The table below gives the bulk modulus, maximum zone-centre phonon frequency without LO shift and linear thermal expansion coefficient at 300 K for 8 crystals of space group Fd-3m. All numbers come from r2SCAN calculations run in VASP.

| crystal | bulk modulus (GPa) | max. phonon at Γ, no LO shift (cm⁻¹) | linear thermal expansion at 300 K (×10⁻⁶/K) |
|---|---|---|---|
| TaW | 260 | 197.3 | 5 |
| VW | 258 | 293.5 | 6 |
| NbW | 246 | 252.5 | 5 |
| Nb | 178 | 343.4 | 6 |
| TiS2 | 54 | 386.3 | 16 |
| HfS2 | 49 | 338.1 | 9 |
| SnS2 | 46 | 322.4 | 9 |
| ZrS2 | 44 | 330.8 | 10 |

The bulk modulus ranges from 44 GPa for ZrS2 to 260 GPa for TaW. The linear thermal expansion coefficient at 300 K and the bulk modulus seem to move in opposite directions. There may be exceptions to this. One exception can be seen when TiS2 is compared with SnS2. TiS2 has the larger linear thermal expansion coefficient at 300 K, 16 ×10⁻⁶/K against 9 ×10⁻⁶/K. But its bulk modulus is higher, 54 GPa against 46 GPa.